Calculated formation energy, minimum optical phonon frequency and bulk modulus of crystals that contain aluminium

The formation energy, minimum optical phonon frequency and bulk modulus shown below were not measured but calculated, with PBEsol in the unnamed code, for 13 crystals that contain aluminium.

| crystal | formation energy (eV/atom) | min. optical phonon at Γ (cm⁻¹) | bulk modulus (GPa) |
|---|---|---|---|
| Y2ScAlO6 (R3) | -3.3804 | 156.60 | 168.6 |
| YAlInN3 (P3m1) | -0.8381 | 105.62 | 191.0 |
| Al3NiRu (I4mm) | -0.6090 | 155.72 | 170.1 |
| MnAlFePt (F-43m) | -0.4106 | 188.87 | 212.7 |
| Al4SbAs2P (Cm) | -0.3580 | 59.14 | 69.3 |
| Ta6Al7 (R-3m) | -0.2387 | 80.03 | 168.2 |
| Al4GaSb5 (R3m) | -0.1193 | 34.13 | 53.4 |
| GaAlSb2 (I-42d) | -0.1189 | 55.50 | 52.9 |
| Al3Ga2InSb6 (Pm) | -0.1033 | 33.17 | 51.0 |
| AlB2AsP2 (P3m1) | -0.0960 | 74.66 | 108.3 |
| AlGaInSb3 (P3m1) | -0.0873 | 32.98 | 48.6 |
| AlGaIn2Sb4 (R3m) | -0.0754 | 28.75 | 46.8 |
| NbAl5 (P-3m1) | -0.0283 | 24.90 | 96.4 |

As a rule of thumb for this table, a higher minimum optical phonon frequency mostly comes with a lower formation energy, even if not every pair of crystals follows it. An exception can be found in AlB2AsP2 and Al4GaSb5. With 74.66 cm⁻¹, AlB2AsP2 has a higher minimum optical phonon frequency than Al4GaSb5 with 34.13 cm⁻¹, yet its formation energy (-0.0960 eV/atom) is higher than the formation energy of Al4GaSb5 (-0.1193 eV/atom). We see the same kind of exception when we compare MnAlFePt with YAlInN3. The minimum optical phonon frequency of MnAlFePt is higher, 188.87 cm⁻¹ rather than 105.62 cm⁻¹, but its formation energy is higher, with -0.4106 eV/atom for MnAlFePt and -0.8381 eV/atom for YAlInN3. Calculations like these cannot tell us whether every one of these crystals can actually be made, and some of them exist only on paper.